We calculated the minimum direct gap, effective electron mass and density of 6 crystals of space group P-4m2 with PBE, using SIESTA, and the results are collected in the following table.

```
crystal       minimum direct gap (eV)  electron mass (mₑ)  density (g/cm³)
Cs2Sn2Br3Cl3                      0.8               0.164              3.7
HfGeO4                            0.7               0.218              7.9
ScBN2                             0.7               0.675              3.5
Hf3TiO8                           2.3               1.283              8.9
HgPbS2                            1.1               0.284              6.3
ZrHf3O8                           4.2               1.066              9.1
```

Of all entries, ZrHf3O8 shows the highest density, 9.1 g/cm³, and ScBN2 the lowest, 3.5 g/cm³. There is a tendency for the density to increase along with the minimum direct gap: crystals with a larger minimum direct gap mostly have a higher density. An exception is Cs2Sn2Br3Cl3: its minimum direct gap (0.8 eV) is larger than that of HfGeO4 (0.7 eV), yet its density (3.7 g/cm³) is lower than that of HfGeO4 (7.9 g/cm³). For the 3 crystals that contain oxygen, the mean density amounts to 8.6 g/cm³. The remaining crystals average 4.5 g/cm³.